Results for films with (11-20) faces that contain tin: band gap and ionisation energy

The values of band gap and ionisation energy shown here for 9 films with (11-20) faces that contain tin were obtained from calculations with LDA, run in GPAW 26.7.0.

| crystal | crystal structure | film | band gap (eV) | ionisation energy (eV) |
|---|---|---|---|---|
| GeSn2C(11-20) | R3m | 5.8 Å | 0.18 | 4.6 |
| GeSn(11-20) | R-3m | 6.4 Å, H-capped | 0.80 | 4.8 |
| MgSnO3(11-20) | R-3 | 5.2 Å | 2.05 | 7.1 |
| Ge2SnTe2Se(11-20) | P3m1 | 8.3 Å | 0.54 | 4.8 |
| BeSnAs2(11-20) | R3m | 3.9 Å | 0.71 | 5.4 |
| SiGe2Sn(11-20) | P3m1 | 4.1 Å, H-capped | 2.48 | 5.6 |
| MgSnSeS(11-20) | R3m | 5.9 Å | 1.58 | 5.1 |
| Si2Ge2SnC(11-20) | P3m1 | 3.8 Å | 0.59 | 5.1 |
| Sn2AsI(11-20) | R-3m | 4.2 Å | 0.72 | 4.6 |

In most pairs of crystals, the one with the larger band gap also has the higher ionisation energy. A departure from this pattern is seen for GeSn(11-20) and BeSnAs2(11-20). Their band gaps are 0.80 eV and 0.71 eV, so GeSn(11-20) has the larger band gap, but the ionisation energies are 4.8 eV and 5.4 eV, so the ionisation energy of GeSn(11-20) is lower.